# Crystals that contain molybdenum: densities of states near the Fermi level

For 16 crystals that contain molybdenum, densities of states near the Fermi level were calculated with LDA in FLEUR, and the table gives the results. Relaxation of the structures was done earlier, with r2SCAN. The mean atomic masses are fixed by the formulas and were not calculated.

| crystal | structure | DOS within 0.2 eV of the Fermi level (states/eV per atom) | mean atomic mass (u) |
|---|---|---|---|
| PtWMo2 | Amm2 | 0.830 | 143 |
| IrRu5WMo | Amm2 | 0.860 | 122 |
| HfMoSi | Ima2 | 0.576 | 101 |
| NbMo3 | Cmmm | 0.517 | 95 |
| Ta2Ru3MoSi3 | Amm2 | 0.685 | 94 |
| W3MoN4 | P-6m2 | 0.492 | 88 |
| TaAlMoC | P6_3mc | 0.426 | 79 |
| HfMoCN | P3m1 | 0.363 | 75 |
| TiMo | Pmm2 | 1.112 | 72 |
| NbMoC | P4/nmm | 0.520 | 67 |
| HfMo3N4 | P-3m1 | 0.374 | 65 |
| Ba2FeMoO6 | Fm-3m | 0.196 | 52 |
| Al4CuMo | I4/mmm | 0.161 | 45 |
| NbAl6Mo | P4/mmm | 0.505 | 44 |
| VMoN2 | P-3m1 | 0.482 | 44 |
| TiMoN2 | Pmm2 | 0.086 | 43 |

Broadly, density of states near the Fermi level rises with mean atomic mass. The tendency fails for NbMo3 and TiMo: mean atomic mass 95 u against 72 u, density of states near the Fermi level 0.517 states/eV per atom against 1.112 states/eV per atom. The crystal with the higher mean atomic mass, NbMo3, has the lower density of states near the Fermi level. Density of states near the Fermi level ranges from 0.086 states/eV per atom for TiMoN2 to 1.112 states/eV per atom for TiMo. For the 3 crystals that contain tungsten, the density of states near the Fermi level averages 0.727 states/eV per atom. The remaining crystals average 0.462 states/eV per atom.